Calculations with MACE-MPA-0 in MACE 0.3.16 gave the minimum optical phonon frequency, maximum zone-centre phonon frequency without LO shift and lattice parameter a of 7 crystals of space group P4/nmm that contain gold, which the table reports. Unlike the other columns, the mean atomic mass comes directly from the formula.

| crystal | min. optical phonon at Γ (cm⁻¹) | mean atomic mass (u) | max. phonon at Γ, no LO shift (cm⁻¹) | a (Å) |
|---|---|---|---|---|
| GdAuSb2 | 47 | 149 | 128 | 4.4396 |
| NbAu | 44 | 145 | 202 | 3.3958 |
| SmAuSi | 60 | 125 | 244 | 4.3275 |
| VAu | 80 | 124 | 168 | 3.1268 |
| LiAuSb | −39 | 109 | 278 | 4.8098 |
| AlAuTeSe | 19 | 108 | 270 | 3.8574 |
| AlAuSeO | 22 | 80 | 494 | 3.7549 |

The minimum optical phonon frequency is highest for VAu, at 80 cm⁻¹, and lowest for LiAuSb, at −39 cm⁻¹. Crystals with a higher maximum zone-centre phonon frequency without LO shift tend to have a lower minimum optical phonon frequency. Compared with GdAuSb2, SmAuSi has a higher maximum zone-centre phonon frequency without LO shift (244 cm⁻¹ against 128 cm⁻¹) but a minimum optical phonon frequency that is higher (60 cm⁻¹ against 47 cm⁻¹). This pair runs against the tendency. Phonon frequencies below zero in this table are imaginary frequencies written with a negative sign. They indicate that this form of the structure is not stable.